We calculated the Poisson's ratio, density of states near the Fermi level, longitudinal speed of sound and transverse speed of sound of 8 crystals that contain lithium with PBE+D3(BJ), using CP2K, and the results are given below.

| crystal | structure | Poisson's ratio | DOS within 0.2 eV of the Fermi level (states/eV per atom) | longitudinal speed of sound (km/s) | transverse speed of sound (km/s) |
|---|---|---|---|---|---|
| LiPb | CsCl type | 0.335 | 0.328 | 2.588 | 1.29 |
| Li3Ag | I4/mmm | 0.332 | 0.360 | 3.711 | 1.86 |
| Li3Ag | P6_3/mmc | 0.280 | 0.343 | 3.882 | 2.15 |
| Ca2LiTl | Heusler | 0.203 | 0.510 | 3.654 | 2.23 |
| LiMgSn | half-Heusler | 0.259 | 0.401 | 4.090 | 2.33 |
| LiAlAg2 | Heusler | 0.299 | 0.264 | 4.532 | 2.43 |
| Ca2LiIn | Heusler | 0.209 | 0.551 | 4.420 | 2.68 |
| Ca2LiGa | Heusler | 0.193 | 0.564 | 4.937 | 3.05 |

Ca2LiGa had the highest density of states near the Fermi level, 0.564 states/eV per atom, and LiAlAg2 the lowest, 0.264 states/eV per atom. On the whole, the density of states near the Fermi level fell as the Poisson's ratio rose, though not in every case.

A counterexample was LiPb compared with LiAlAg2. Its Poisson's ratio of 0.335 exceeded the 0.299 of LiAlAg2, but its density of states near the Fermi level of 0.328 states/eV per atom was higher than the 0.264 states/eV per atom of LiAlAg2. The mean density of states near the Fermi level was 0.542 states/eV per atom for the 3 crystals that contain calcium, against 0.339 states/eV per atom for the rest. Along Ca2LiGa 0.564 states/eV per atom, Ca2LiIn 0.551 states/eV per atom, Ca2LiTl 0.510 states/eV per atom, with one element stepping down its group, each step lowered the density of states near the Fermi level.